**Films that contain tellurium: work function and density of states near the Fermi level**

The table below lists the work function and density of states near the Fermi level of 9 films that contain tellurium, all calculated with PBEsol in Quantum ESPRESSO.

```
crystal         crystal structure                     film  work function (eV)  DOS within 0.2 eV of the Fermi level (states/eV per atom)
CdGeTe2(100)                    –  12 Å, Cd at the surface                 4.7                                                      0.359
Cu2GeTe3(100)                Imm2                    6.4 Å                 5.0                                                      0.738
V2SbTeS(010)               P2_1/m                   11.6 Å                 4.6                                                      0.774
ReTe2(110)                   Pa-3                    9.2 Å                 4.6                                                      0.709
Pt2TeSe(10-10)                  –   7 Å, Se at the surface                 5.2                                                      0.645
PdPtTe2(010)               P2_1/m                    4.0 Å                 4.5                                                      0.340
Rh3Te4(110)                  C2/m                    7.6 Å                 4.7                                                      0.605
TeSe(0001)                      –   8 Å, Se at the surface                 5.1                                                      0.473
NiPt2Te3(100)                C2/m                    8.3 Å                 4.8                                                      0.549
```

Between the density of states near the Fermi level and the work function there is no clear relation in this table. The highest density of states near the Fermi level in the table belongs to V2SbTeS(010) (0.774 states/eV per atom), the lowest to PdPtTe2(010) (0.340 states/eV per atom).